## Band gaps of crystals that contain oxygen

The band gaps listed here for 9 crystals that contain oxygen are calculated values (GLLB-SC, GPAW). The calculations use structures relaxed previously with PBEsol. Mean atomic masses come from the chemical formulas, not from the calculations.

```
crystal           mean atomic mass (u)  band gap (eV)
Ta2O5 (I4/mmm)                    63.1           3.78
TaNbO5 (P2_1/m)                   50.6           4.39
NaTaO3 (R-3)                      50.4           7.58
HfTiO4 (I4_1/a)                   48.4           5.55
Sr2TaAlO6 (I4/m)                  47.9           6.24
Nb2Cd2O7 (Fd-3m)                  47.5           4.08
GaCuO2 (Pna2_1)                   41.3           0.99
ZrO2 (Pca2_1)                     41.1           7.04
Ga2O3 (Pbcn)                      37.5           4.56
```

No crystal in the table exceeds NaTaO3 in band gap (7.58 eV), and none falls below GaCuO2 (0.99 eV). No pattern connecting band gap and mean atomic mass emerges from this table.